**A table of maximum atomic spin moment and maximum gap near the Fermi level for point defects in crystals that contain oxygen**

The table lists the maximum atomic spin moment and maximum gap near the Fermi level of 16 point defects in crystals that contain oxygen. All values were calculated with r2SCAN in VASP 6.6.1.

```
crystal     crystal structure                                      defect  max. spin moment of an atom (μB)  max. gap near the Fermi level (eV)
Al2O3                    C2/m                  Pb-doped, cell of 30 atoms                             0.289                                 3.1
Ba3Nb2O8                 R-3m                  Ge-doped, cell of 26 atoms                             0.331                                 5.0
BiFeO3                    R3c                  Sb-doped, cell of 40 atoms                             3.980                                 1.4
BaZr2SnO6                Pmm2                  Bi-doped, cell of 40 atoms                             0.368                                 2.1
MgZn2O3                    R3  Mg vacancy (site 2 of 2), cell of 23 atoms                             0.325                                 2.0
Sr2FeO3                  Immm                Fe vacancy, cell of 29 atoms                             3.470                                 0.6
Na2Cu2TeO6               C2/m                   N-doped, cell of 44 atoms                             0.630                                 0.7
Sr2MnO4                I4/mmm                  Ga-doped, cell of 28 atoms                             2.740                                 1.2
SiGeO4                     Cm                                       25% B                             0.405                                 4.5
LaAlO3                   R-3c                                    7.14% Ni                             0.953                                 1.9
InGaZnO4                  R3m                  Li-doped, cell of 28 atoms                             0.501                                 1.6
SiO2                 P4_12_12                                    6.25% Fe                             3.271                                 2.7
LuYTa2O8                   C2     far pair of N dopants, cell of 24 atoms                             0.528                                 2.6
Al5HO8                 P6_3mc                  Zn-doped, cell of 28 atoms                             0.207                                 5.2
LiCrO2                   R-3m                   N-doped, cell of 28 atoms                             2.860                                 1.3
TaInO4                   P2/c                                     3.12% H                             0.264                                 3.5
```

Sb-doped BiFeO3 has the largest maximum atomic spin moment in the table, at 3.980 μB. Zn-doped Al5HO8 has the smallest maximum atomic spin moment, at 0.207 μB. On the whole, the maximum gap near the Fermi level drops as the maximum atomic spin moment rises, though not in every case. SiO2 with 6.25% Fe and Li-doped InGaZnO4 go against this. SiO2 with 6.25% Fe has the larger maximum atomic spin moment (3.271 μB against 0.501 μB), yet its maximum gap near the Fermi level is larger (2.7 eV against 1.6 eV). The maximum atomic spin moment of Ge-doped Ba3Nb2O8 (0.331 μB) is close to that of the Mg vacancy in MgZn2O3 (0.325 μB). Their maximum gap near the Fermi level, however, differs clearly, at 5.0 eV against 2.0 eV.